Below are the elastic constant C12, elastic constant C11 and elastic constant C33 for 14 crystals that contain aluminium. All values come from r2SCAN+D3(BJ) calculations that I ran in GPAW.

\begin{tabular}{lrrr}
\hline
crystal & C12 (GPa) & C11 (GPa) & C33 (GPa) \\
\hline
AlInTe2 (P-6m2) & 19.29 & 66 & 29 \\
LaAlTe3 (P3m1) & 21.08 & 55 & 36 \\
AlGa2Sb3 (I-4m2) & 21.27 & 110 & 89 \\
Al2TeSe (P6\_3mc) & 22.91 & 87 & 31 \\
Al4Se3S (P3m1) & 28.88 & 105 & 33 \\
GaAlP2 (P-4m2) & 35.98 & 175 & 142 \\
AlGaInSb3 (P3m1) & 36.42 & 93 & 113 \\
AlBAs2 (R3m) & 41.74 & 175 & 245 \\
AlBP2 (R3m) & 47.45 & 208 & 298 \\
Al3As2P (P3m1) & 52.05 & 155 & 165 \\
AlAs (wurtzite) & 53.99 & 143 & 165 \\
Al3BAs2P2 (P3m1) & 56.22 & 164 & 225 \\
AlP (wurtzite) & 64.17 & 166 & 189 \\
AlN (wurtzite) & 145.17 & 415 & 388 \\
\hline
\end{tabular}

Of all entries, AlN shows the highest elastic constant C33 (388 GPa), while AlInTe2 shows the lowest elastic constant C33 (29 GPa). I see a tendency for the elastic constant C11 to follow the elastic constant C33: where the elastic constant C33 is higher, the elastic constant C11 is mostly higher too.

An example against the trend: Al3BAs2P2 has a higher elastic constant C33 than GaAlP2, 225 GPa compared with 142 GPa, and still a lower elastic constant C11, 164 GPa compared with 175 GPa. The 3 crystals that contain tellurium have a mean elastic constant C33 of 32 GPa. For the others the mean is 187 GPa. The series AlN 388 GPa, AlP 189 GPa, AlAs 165 GPa changes one element down a group of the periodic table, and each step lowers the elastic constant C33.